This table holds calculated isotopically pure lattice thermal conductivity at 300 K, minimum optical phonon frequency and transverse speed of sound for 12 crystals that contain nitrogen. I ran the calculations in UPET at the PET-OMAD-S level.

\begin{tabular}{lrrr}
\hline
crystal & lattice thermal conductivity at 300 K, single isotopes (W/(m K)) & min. optical phonon at Γ (cm⁻¹) & transverse speed of sound (km/s) \\
\hline
Ca3BiN (Pm-3m) & 4 & 100 & 3.2 \\
Sc3GaInN5 (R3m) & 7 & 85 & 4.1 \\
Sc2GaInN4 (R-3m) & 7 & 92 & 3.8 \\
Sc3AlInN5 (R3m) & 9 & 99 & 4.8 \\
InB3N4 (P-43m) & 17 & 280 & 5.4 \\
MgGeN2 (R-3m) & 21 & 213 & 5.3 \\
GaInN2 (R3m) & 67 & 101 & 3.2 \\
MgGa2GeN4 (I-4) & 78 & 195 & 4.2 \\
InAlN2 (P3m1) & 79 & 137 & 3.6 \\
B2PN (Pmn2\_1) & 94 & 231 & 7.5 \\
AlB3N4 (P-43m) & 141 & 450 & 8.1 \\
B3PN2 (I-4m2) & 224 & 358 & 8.4 \\
\hline
\end{tabular}

I find that a higher minimum optical phonon frequency usually goes with a higher isotopically pure lattice thermal conductivity at 300 K here. I note InB3N4 and InAlN2 as one departure from the rule. The minimum optical phonon frequency of InB3N4 (280 cm⁻¹) is higher than that of InAlN2 (137 cm⁻¹), and still its isotopically pure lattice thermal conductivity at 300 K, 17 W/(m K), is lower than 79 W/(m K). A mean isotopically pure lattice thermal conductivity at 300 K of 119 W/(m K) is found for the 4 crystals that contain boron, against 34 W/(m K) for the remaining ones.

Not all of the crystals here are known to be makeable, and calculations of this kind do not decide it. Some exist only on paper.